**Computed maximum atomic spin moment and gap between filled and empty levels for a set of point defects in crystals that contain carbon**

The maximum atomic spin moment and gap between filled and empty levels given below for 8 point defects in crystals that contain carbon were obtained from r2SCAN calculations performed with VASP.

| crystal | crystal structure | defect | max. spin moment of an atom (μB) | gap between filled and empty levels (eV) |
|---|---|---|---|---|
| LiC | Immm | P-doped, cell of 32 atoms | 0.2 | 0.000 |
| AgBC4N4 | P-43m | Zn-doped, cell of 40 atoms | 0.2 | 0.000 |
| CO2 | P4_12_12 | Li interstitial, cell of 25 atoms | 0.3 | 0.026 |
| C | Ia-3 | Al-doped, cell of 32 atoms | 0.3 | 0.116 |
| Al2CO | P-6m2 | P-doped, cell of 32 atoms | 0.1 | 0.301 |
| K2CO3 | C2/c | 12.5% B | 0.3 | 0.356 |
| CaC2 | C2/m | B-doped, cell of 24 atoms | 0.4 | 1.107 |
| CaCO3 | R-3c | F-doped, cell of 40 atoms | 0.5 | 1.139 |

On the whole, the gap between filled and empty levels tends to be larger where the maximum atomic spin moment is larger. A comparison of the Li interstitial in CO2 and P-doped Al2CO runs against this tendency. The Li interstitial in CO2 has the larger maximum atomic spin moment of the two (0.3 μB against 0.1 μB), while its gap between filled and empty levels (0.026 eV) is smaller than that of P-doped Al2CO (0.301 eV).